### Films that contain nickel: surface energy and mean nearest-neighbour distance

The table below lists the surface energy and mean nearest-neighbour distance of 9 films that contain nickel. All values were calculated with EAM using LAMMPS.

```
crystal        crystal structure    film  surface energy (J/m²)  mean nearest-neighbour distance (Å)
NiCu5(010)                  C2/m   5.4 Å                   1.59                                 2.52
NiCu(110)                 P4/mmm  10.5 Å                   1.68                                 2.50
FeNi(101)                 P4/mmm   8.1 Å                   1.76                                 2.43
Fe2CoNi2(110)             I4/mmm   3.5 Å                   1.82                                 2.48
Ni3Pd2(100)                 C2/m  11.0 Å                   1.83                                 2.51
Zr2Ni(101)                I4/mcm  10.0 Å                   1.90                                 2.67
ZrNi(010)                   Cmcm   9.9 Å                   2.03                                 2.63
Ni2Cu3(001)                 C2/m   4.0 Å                   2.08                                 2.45
NiCu2(110)                  C2/m   9.9 Å                   2.56                                 2.48
```

The surface energy and the mean nearest-neighbour distance seem to vary independently of each other in this table.